We report calculated mean nearest-neighbour distance, band gap and formation energy for 9 crystals of space group Cm that contain lead. Calculations used PBE in Quantum ESPRESSO.

```
crystal     mean nearest-neighbour distance (Å)  band gap (eV)  formation energy (eV/atom)
GePb2C                                   2.4520          0.000                      0.9356
CdRh2Ge2Pb                               2.6799          0.000                     -0.1337
ZnPb4Te3S2                               2.8651          0.779                     -0.3950
BaSr3Pb4                                 3.3463          0.000                     -0.5618
Ba3SrPb4                                 3.4022          0.000                     -0.5858
BaPb3S2O10                               1.8136          3.518                     -1.6488
ZrSnPb2O6                                2.1259          2.260                     -1.8859
BaPbSO5                                  1.8173          3.508                     -1.8883
Ba3PbS2O10                               1.8224          3.461                     -2.1193
```

The mean nearest-neighbour distance ranges from 1.8136 Å for BaPb3S2O10 to 3.4022 Å for Ba3SrPb4. A larger mean nearest-neighbour distance is mostly accompanied by a smaller band gap. For ZnPb4Te3S2 and GePb2C the trend does not hold: ZnPb4Te3S2 has the larger mean nearest-neighbour distance (2.8651 Å, 2.4520 Å for GePb2C), and its band gap of 0.779 eV is larger than the 0.000 eV of GePb2C. As is usual for PBE, the calculated band gaps are expected to fall below measured ones.